Below are 7 point defects in crystals that contain selenium, each with its gap between filled and empty levels, distance to the site's neighbours and maximum atomic spin moment as calculated with r2SCAN in the unnamed code.

```
crystal     crystal structure                             defect  gap between filled and empty levels (eV)  mean distance to neighbours (Å)  max. spin moment of an atom (μB)
BaAl2Se2S2               Cccm         As-doped, cell of 28 atoms                                      0.63                           2.4464                             0.395
CdSe                 wurtzite                           12.5% Ti                                      0.00                           2.5952                             1.569
MgMnCr4Se8              F-43m         Co-doped, cell of 28 atoms                                      0.48                           2.4466                             4.361
Bi2SeO2                I4/mmm                           3.85% Ru                                      0.64                           2.3263                             3.324
GeSn2Se5S                   –  Sb-doped, sheet, cell of 27 atoms                                      0.00                           2.6879                             0.091
Zn4SeS3                 P-43m         In-doped, cell of 32 atoms                                      0.00                           2.6338                             0.166
MoSe2                       –                     12.5% P, sheet                                      0.14                           2.3775                             0.232
```

Crystals with a larger gap between filled and empty levels mostly have a smaller distance to the site's neighbours. Compare As-doped BaAl2Se2S2 and MoSe2 with 12.5% P. The gap between filled and empty levels of As-doped BaAl2Se2S2 is larger, 0.63 eV against 0.14 eV, but its distance to the site's neighbours is larger: 2.4464 Å against 2.3775 Å.